## Films that contain iodine and their calculated ionisation energy and mean nearest-neighbour distance

The table below lists the ionisation energy and mean nearest-neighbour distance of 9 films that contain iodine, which we calculate with PBEsol in VASP 6.6.1.

```
crystal        crystal structure    film  ionisation energy (eV)  mean nearest-neighbour distance (Å)
PtI2(110)                 P2_1/c  10.3 Å                   5.360                                 2.59
LiIO3(10-10)                P6_3   4.7 Å                   6.288                                 1.84
Li3ICl2(110)              I4/mmm  11.0 Å                   6.302                                 2.51
SrZrPI(11-20)                R3m   8.1 Å                   2.449                                 2.71
RbPbI3(010)                 Pnma   9.5 Å                   5.733                                 3.15
Ag2IBr(11-20)                R3m   6.7 Å                   5.747                                 2.66
CaI2(001)                   Pnnm   6.8 Å                   5.835                                 3.01
KIO3(010)                 P2_1/m  12.7 Å                   6.184                                 1.98
CsI(110)               rock salt  10.8 Å                   5.196                                 3.72
```

CsI(110) has the largest mean nearest-neighbour distance in the table, 3.72 Å, and LiIO3(10-10) has the smallest, 1.84 Å. On the whole, the ionisation energy falls as the mean nearest-neighbour distance rises, with some exceptions.

The tendency does not hold for CaI2(001) and PtI2(110). With 3.01 Å against 2.59 Å, CaI2(001) has the larger mean nearest-neighbour distance, yet its ionisation energy is higher: 5.835 eV against 5.360 eV. Although SrZrPI(11-20) and Ag2IBr(11-20) share almost the same mean nearest-neighbour distance (2.71 Å and 2.66 Å), their ionisation energy is clearly different, 2.449 eV and 5.747 eV.